This table gathers calculated mean nearest-neighbour distance, density and band gap for 8 crystals that contain magnesium. The calculations were done in VASP with r2SCAN.

```
crystal              mean nearest-neighbour distance (Å)  density (g/cm³)  band gap (eV)
MgHfN2 (I-42d)                                    2.0681              6.9          2.936
Mg3ZnO4 (Cmmm)                                    2.0958              4.5          4.210
MgSnSeC (Pmm2)                                    2.2720              4.7          0.614
Mg3ZnS4 (P-43m)                                   2.3901              2.5          3.592
Mg3Sb2As2P2 (P-42m)                               2.6668              3.6          0.000
Mg4Te3Se (I-42m)                                  2.6708              3.7          2.866
MgCdSn2S4 (Cmmm)                                  2.7573              4.8          0.000
Li2MgPb (P6_3/mmc)                                2.8559              4.6          0.000
```

The mean nearest-neighbour distance spans from 2.0681 Å for MgHfN2 to 2.8559 Å for Li2MgPb. The band gap and the mean nearest-neighbour distance mostly move in opposite directions here. The tendency does not hold everywhere. Compare Mg3ZnO4 and MgHfN2: the band gap is 4.210 eV for Mg3ZnO4 and 2.936 eV for MgHfN2, while the mean nearest-neighbour distance is 2.0958 Å for Mg3ZnO4 and 2.0681 Å for MgHfN2, so the mean nearest-neighbour distance of Mg3ZnO4 is larger.